Calculations with PET-MAD-S 1.6 in UPET gave the mean nearest-neighbour distance and density shown here. The table contains 13 crystals that contain bismuth. The mean atomic mass was taken from the formula, not from the calculations.

```
crystal     structure  mean atomic mass (u)  mean nearest-neighbour distance (Å)  density (g/cm³)
ScBi2S4I       P4/mmm                    90                                2.763              4.5
NaBiF6            R-3                    43                                2.042              4.6
Al3BiAs2         P3m1                    73                                2.507              4.7
ScBiO3       P6_3/mmc                    60                                2.238              6.5
NaBi           P4/mmm                   116                                3.419              6.8
SrPd2BiAs        I4mm                   117                                2.738              8.5
ZnInNiBi         P3m1                   112                                2.576              9.2
KYPt2Bi2         Pmm2                   156                                2.873              9.7
InTlBi2        P4/mmm                   184                                3.274              9.9
In2AuBi         F-43m                   159                                3.201             10.4
SrHfPt2Bi2        R3m                   179                                2.791             11.4
AuBi4            Ccce                   207                                2.971             11.5
PdBi        NiAs type                   158                                2.848             11.6
```

The mean nearest-neighbour distance ranges from 2.042 Å for NaBiF6 to 3.419 Å for NaBi. The mean atomic mass mostly rises with the mean nearest-neighbour distance. Crystals with a larger mean nearest-neighbour distance usually show a higher mean atomic mass. NaBi and SrHfPt2Bi2 form an exception. The mean nearest-neighbour distance of NaBi is 3.419 Å, against 2.791 Å for SrHfPt2Bi2. The mean atomic mass of NaBi is 116 u, which is lower than the 179 u of SrHfPt2Bi2. ScBi2S4I and SrHfPt2Bi2 have nearly the same mean nearest-neighbour distance, at 2.763 Å and 2.791 Å. Their values of the mean atomic mass differ clearly, at 90 u and 179 u.

These calculations do not tell whether each crystal can be made. A few of them have only been described on paper.